### Crystals that contain germanium: transverse speed of sound, mean nearest-neighbour distance and effective electron mass

Below you will find 12 crystals that contain germanium, together with their transverse speed of sound, mean nearest-neighbour distance and effective electron mass. These numbers were calculated using the unnamed code and r2SCAN. Only the mean atomic mass column was not calculated in this way: it is taken from the formula.

```
crystal               transverse speed of sound (km/s)  mean atomic mass (u)  mean nearest-neighbour distance (Å)  electron mass (mₑ)
HfMnIrGe (F-43m)                                   2.5                 124.6                                 2.67                 0.4
Ti4Ni3PtGe4 (P-43m)                                3.3                  71.1                                 2.46                 0.8
Zr3TiNi4Ge4 (P-43m)                                3.5                  70.6                                 2.49                 0.8
Si4Ge5Sn (I-4m2)                                   3.6                  59.4                                 2.43                 0.3
HfGeO4 (I4_1md)                                    3.7                  52.5                                 1.91                 0.4
Ge2SnN4 (I-42d)                                    3.6                  45.7                                 1.88                 0.2
LuNbGe2O8 (I-4m2)                                  3.7                  45.1                                 1.81                 2.1
BaSr2MgGe2O8 (P-3m1)                               3.4                  43.6                                 1.93                 0.4
Si9Ge2Sn (P31m)                                    4.3                  43.1                                 2.39                 0.3
ZnGe2O5 (Cmcm)                                     3.6                  36.3                                 1.86                 0.3
Sc7Ga5Ge6O30 (P1)                                  3.8                  32.9                                 1.84                 0.4
Sc4Ga2Ge3O15 (Cc)                                  3.9                  32.4                                 1.85                 0.5
```

The transverse speed of sound ranges from 2.5 km/s for HfMnIrGe up to 4.3 km/s for Si9Ge2Sn. Broadly speaking, where the mean atomic mass is higher, the transverse speed of sound is lower.

Compare Si4Ge5Sn with BaSr2MgGe2O8. Although Si4Ge5Sn has the higher mean atomic mass of the two (59.4 u and 43.6 u), its transverse speed of sound of 3.6 km/s is higher than the 3.4 km/s of BaSr2MgGe2O8. HfGeO4 and ZnGe2O5 form another exception: HfGeO4 has the higher mean atomic mass (52.5 u against 36.3 u), yet its transverse speed of sound of 3.7 km/s is higher than that of ZnGe2O5, which is 3.6 km/s.